# Net spin moment per atom, formation energy, volume per atom and band gap on the k-point mesh of crystals that contain aluminium

Below are net spin moment per atom, formation energy, volume per atom and band gap on the k-point mesh of 16 crystals that contain aluminium. They come from PBE+U calculations run in VASP. Gaps under 0.1 eV are given as zero.

```
crystal       structure  net moment per atom (μB)  formation energy (eV/atom)  volume per atom (Å³)  gap on the k-point mesh (eV)
Li16EuAl12        I-43m                      0.25                      −0.125                 18.18                          0.00
GdAl4Ga4Cu4      I4/mmm                      0.00                      −0.270                 15.71                          0.00
EuAl4Cu            Cmcm                      0.00                      −0.271                 18.77                          0.00
EuAl10Fe2          Cmcm                      0.00                      −0.291                 15.98                          0.00
Eu2AlSi            C2/c                      3.51                      −0.347                 27.56                          0.00
Gd2AlGe6           C2/m                      0.00                      −0.399                 20.92                          0.00
La3EuAl14Rh2       Imm2                      0.35                      −0.532                 20.88                          0.00
Gd3ZnAlS7          P6_3                      1.75                      −1.900                 21.75                          2.17
Al3Fe2AgO8          R3m                      0.00                      −2.358                 10.62                          0.44
AlNi2F9           P-3m1                      0.00                      −2.523                 13.13                          1.61
Li4Al3FeO8         R-3m                      0.31                      −2.785                  8.55                          2.63
AlTl2NiF7          Imma                      0.00                      −2.792                 15.05                          3.44
BaCrAlO4             C2                      0.43                      −2.868                 15.76                          0.96
Ba2Al6FeO12         R-3                      0.19                      −2.911                 15.03                          1.17
MnAl4O7            C2/c                      0.00                      −3.198                 12.06                          3.19
Na2MnAlF7          Imma                      0.00                      −3.336                 13.17                          3.89
```

On the whole, the band gap on the k-point mesh drops as the formation energy rises. One exception involves Gd3ZnAlS7 and BaCrAlO4. Of the two, Gd3ZnAlS7 has the higher formation energy, −1.900 eV/atom to −2.868 eV/atom. Its band gap on the k-point mesh, at 2.17 eV, is larger than the 0.96 eV of BaCrAlO4.

Li4Al3FeO8 likewise runs against the tendency when compared with Ba2Al6FeO12. The formation energy of Li4Al3FeO8 is −2.785 eV/atom, which is higher than the −2.911 eV/atom of Ba2Al6FeO12. Its band gap on the k-point mesh, however, is 2.63 eV and thus larger than 1.17 eV. Averaged over the 3 crystals that contain fluorine, the band gap on the k-point mesh is 2.98 eV. The remaining crystals give 0.81 eV.